The table below lists the electron affinity, minimum direct gap and ionisation energy of 10 films with (11-20) faces, all calculated with PBEsol in GPAW. The structures themselves were not relaxed in these calculations. That step had been done earlier with PBE.

```
crystal,crystal structure,film,electron affinity (eV),minimum direct gap (eV),ionisation energy (eV)
InAuSb2(11-20),R3m,6.8 Å,3.962,0.4,4.1
InBP2(11-20),R3m,7.4 Å,4.469,0.7,5.0
SnPbTeSe(11-20),R3m,8.9 Å,3.720,0.9,4.6
AlGaPN(11-20),R3m,7.1 Å,4.502,0.9,5.4
TlBiSe2(11-20),R-3m,8.6 Å,3.655,1.3,4.8
GaAuTe2(11-20),R3m,4.5 Å,3.915,1.5,5.4
BP(11-20),wurtzite,11.2 Å,4.594,1.5,5.5
ZnCdTe2(11-20),R3m,6.8 Å,3.720,1.6,5.3
GaP(11-20),wurtzite,7.8 Å,3.881,1.9,5.6
Zn3Se2S(11-20),P3m1,4.0 Å,3.215,2.8,6.0
```

Zn3Se2S(11-20) has the largest minimum direct gap in the table, at 2.8 eV, and InAuSb2(11-20) the smallest, at 0.4 eV. A larger minimum direct gap mostly comes with a higher ionisation energy. The trend does not hold for SnPbTeSe(11-20) and InBP2(11-20). With 0.9 eV against 0.7 eV, SnPbTeSe(11-20) is the one whose minimum direct gap is larger, but its ionisation energy is lower (4.6 eV against 5.0 eV).